Using GPAW with WC, we computed density of states near the Fermi level, degree of spin polarisation near the Fermi level and net spin moment per atom for 13 crystals of space group P4mm. The values follow. Prior to these runs, each structure was relaxed with PBE.

```
crystal     DOS within 0.2 eV of the Fermi level (states/eV per atom)  degree of spin polarisation (%)  net moment per atom (μB)
FeCo2Pd                                                         0.870                               61                     1.626
FeCo2Ni                                                         0.862                               57                     1.621
Fe2PdPt                                                         0.765                               48                     1.558
MnCo2Ni                                                         1.480                                6                     1.101
Co2NiAg                                                         1.047                               66                     0.969
TiFeCoPt                                                        0.916                               67                     0.841
TiFeCoNi                                                        0.897                               56                     0.810
FePdRh2                                                         1.437                                5                     0.711
Cd3CoAgRu3                                                      1.124                                5                     0.318
AlCoAgPt                                                        0.922                               56                     0.297
Al2CoNi2Pt                                                      0.848                               43                     0.234
Cd3CoAgPt3                                                      0.795                               57                     0.215
Cd3CoAgAu3                                                      0.562                               47                     0.175
```

In this set, the degree of spin polarisation near the Fermi level does not follow the density of states near the Fermi level in any clear way. Values of density of states near the Fermi level run from 0.562 states/eV per atom (Cd3CoAgAu3) up to 1.480 states/eV per atom (MnCo2Ni).